Crystals that contain scandium and their formation energy, density and mean nearest-neighbour distance

Calculations with PET-MAD-S 1.6 in UPET provided the formation energy, density and mean nearest-neighbour distance for the 16 crystals that contain scandium in the following table. No calculation is needed for the mean atomic mass, which is determined by the formula.

```
crystal	structure	formation energy (eV/atom)	density (g/cm³)	mean atomic mass (u)	mean nearest-neighbour distance (Å)
Na2ScAuF6	Fm-3m	-2.75	3.92	40.2	2.2591
YScN2	C2	-2.05	5.15	40.5	2.2835
YSc4Al2N7	I4mm	-1.80	4.47	30.1	2.0913
ScAlN2	R3m	-1.64	3.34	25.0	1.9434
YSc4BN6	P2/m	-1.42	4.47	30.3	2.1152
Sc2AlGaN4	P4/mmm	-1.41	4.92	30.3	2.1307
Sc2AlInN4	P4mm	-1.35	5.45	36.0	2.1205
ScAlGaInS6	Cm	-1.22	3.33	44.9	2.3666
ScTaP2	P-3m1	-1.18	6.83	72.0	2.5587
Sc2Hf3PC4	R3m	-1.03	8.58	70.4	2.3180
ScIn3N4	P3m1	-0.57	6.05	55.7	2.1388
ScInGeTe4	Cccm	-0.57	5.83	106.1	2.9435
ScPb2PS6	Fm-3m	-0.54	5.34	68.3	2.4838
ScIn3	Cu3Au type	-0.40	7.16	97.4	3.1721
ScCd2	cubic Laves	-0.24	6.82	89.9	3.0170
ScInGe	half-Heusler	0.12	5.30	77.5	2.8699
```

- At 3.1721 Å, the mean nearest-neighbour distance of ScIn3 is the largest in the table, while ScAlN2 has the smallest, 1.9434 Å.
- Crystals with a larger mean nearest-neighbour distance mostly have a higher mean atomic mass as well.
- One case against the tendency: YScN2, with a larger mean nearest-neighbour distance than ScIn3N4 (2.2835 Å against 2.1388 Å), has a mean atomic mass of 40.5 u, which is lower than the 55.7 u of ScIn3N4.